## Calculated band gaps of crystals of space group Pm

We report the band gaps of 12 crystals of space group Pm, calculated at the HSE06 level with VASP 6.6.1. The geometries used here were obtained from earlier relaxations with PBEsol. The mean atomic mass listed in the table is obtained from the composition alone and not from the calculations.

| crystal | band gap (eV) | mean atomic mass (u) |
|---|---|---|
| AlIn3As2P2 | 1.251 | 72.90 |
| Lu3YO6 | 5.804 | 70.98 |
| AlGa3As3P | 1.858 | 61.49 |
| La3YO6 | 5.343 | 60.16 |
| BaSrTe2O6 | 3.066 | 57.61 |
| SiGe5P8 | 0.181 | 45.64 |
| Y2Ti4AgAuO12 | 2.747 | 43.31 |
| BaSrTi2O6 | 3.409 | 41.67 |
| Si3Ge | 1.121 | 39.22 |
| Zr3Si3N8 | 2.997 | 33.57 |
| HfSi5N8 | 4.280 | 30.78 |
| ZrSi3O8 | 5.792 | 25.29 |

The largest band gap in the table belongs to Lu3YO6 (5.804 eV), and the smallest to SiGe5P8 (0.181 eV). No clear relationship between the mean atomic mass and the band gap emerges from this table. A mean band gap of 1.097 eV is obtained for the 3 crystals that contain phosphorus, as opposed to 3.840 eV for the rest of the set.